The ionisation energy and minimum direct gap of sheets that contain oxygen

The 10 sheets that contain oxygen in the table below are compared by their ionisation energy and minimum direct gap, which were computed with GPAW at the PBE0@PBE level. These calculations start from crystal structures which had been relaxed with rev-vdW-DF2 beforehand.

| crystal | form | ionisation energy (eV) | minimum direct gap (eV) |
|---|---|---|---|
| SnPbO2 | 4 layers | 5.489 | 3.071 |
| WO2 | 2 layers | 6.929 | 3.107 |
| MgPbO2 | 2 layers | 5.200 | 3.289 |
| LiSbO2 | 3 layers | 5.902 | 3.527 |
| GeSnO2 | single layer | 6.579 | 3.673 |
| PbO | 2 layers | 5.363 | 3.894 |
| MoO3 | single layer | 9.957 | 4.829 |
| PbHClO | single layer | 7.019 | 5.110 |
| CdMoTeO6 | 2 layers | 9.326 | 5.361 |
| PbSeO3 | single layer | 7.202 | 5.759 |

In most cases, the crystals with a larger minimum direct gap are also the ones whose ionisation energy is higher, so the two properties tend to rise together. One exception can be seen when comparing PbO with WO2. Although PbO has the larger minimum direct gap (3.894 eV against 3.107 eV), its ionisation energy of 5.363 eV is lower than that of WO2, which is 6.929 eV. Another case that goes against the trend involves MgPbO2 and SnPbO2, where the minimum direct gap of MgPbO2 (3.289 eV) is larger than that of SnPbO2 (3.071 eV), while the ionisation energy of MgPbO2, at 5.200 eV, is lower than that of SnPbO2, at 5.489 eV.